Listed are 9 elemental crystals together with their product of resistivity and mean free path and volume per atom. The values were calculated in VASP 6.6.1 with rVV10.

| crystal | structure | resistivity × mean free path (×10⁻¹⁶ Ω m²) | volume per atom (Å³) |
|---|---|---|---|
| W | bcc | 8.92 | 16.53 |
| Tc | fcc | 3.60 | 14.88 |
| Fe | fcc | 3.84 | 10.73 |
| Rh | fcc | 3.34 | 14.46 |
| Au | fcc | 8.85 | 18.67 |
| Re | fcc | 4.76 | 15.42 |
| Na | bcc | 13.55 | 34.74 |
| Li | fcc | 9.21 | 19.61 |
| Ir | fcc | 3.84 | 15.06 |

A tendency can be seen for the volume per atom to be larger in those crystals whose product of resistivity and mean free path is larger. The tendency does not hold for Fe and Tc. With a product of resistivity and mean free path of 3.84 ×10⁻¹⁶ Ω m², Fe exceeds Tc (3.60 ×10⁻¹⁶ Ω m²) in this respect, but its volume per atom of 10.73 Å³ is smaller than that of Tc, which is 14.88 Å³.